### Table of volume per atom and Fermi velocity for crystals that contain nickel

Using Quantum ESPRESSO with PBE, we computed volume per atom and Fermi velocity for 7 crystals that contain nickel. The values follow.

```
crystal               volume per atom (Å³)  mean Fermi velocity (×10⁵ m/s)
Fe2Ni (antifluorite)                13.777                           2.608
Ni3Sb (Fm-3m)                       13.088                           5.041
AlNiCu (I4mm)                       12.152                           6.362
Fe3Ni (Cu3Au type)                  11.670                           2.684
Ni3Cu (Cmmm)                        11.201                           2.728
LiNi (CsCl type)                    11.177                           3.767
Mn2FeNi (P4/mmm)                    10.633                           2.611
```

The volume per atom spans from 10.633 Å³ for Mn2FeNi to 13.777 Å³ for Fe2Ni. In this set, the Fermi velocity does not follow the volume per atom in any clear way.

Since PBE tends to give slightly larger volumes than measured, the densities are likely slightly too low.